Computed density, lattice parameter a and Fermi velocity of selected crystals with the Heusler structure

In the table, calculated values of the density, lattice parameter a and Fermi velocity are given for 9 crystals with the Heusler structure. The calculations were performed with VASP 6.6.1 at the PBEsol level.

| crystal | density (g/cm³) | a (Å) | mean Fermi velocity (×10⁵ m/s) |
|---|---|---|---|
| CuAgPt2 | 15.999 | 6.15 | 3.007 |
| TiPd2Ir | 12.754 | 6.18 | 2.740 |
| CuAgPd2 | 11.081 | 6.13 | 3.137 |
| SrTlHg2 | 10.789 | 7.53 | 8.753 |
| LuInAg2 | 10.722 | 6.79 | 7.786 |
| Cu2PdSn | 10.101 | 6.14 | 9.780 |
| Mg2AgAu | 8.450 | 6.53 | 12.767 |
| BeGaCo2 | 8.102 | 5.44 | 4.134 |
| LiAg2Si | 7.085 | 6.17 | 11.143 |

A tendency is observed for the Fermi velocity to be lower where the density is higher. SrTlHg2 goes against this: its density is higher than that of BeGaCo2 (10.789 g/cm³ against 8.102 g/cm³), yet its Fermi velocity is higher (8.753 ×10⁵ m/s against 4.134 ×10⁵ m/s). The Fermi velocity ranges from 2.740 ×10⁵ m/s for TiPd2Ir to 12.767 ×10⁵ m/s for Mg2AgAu.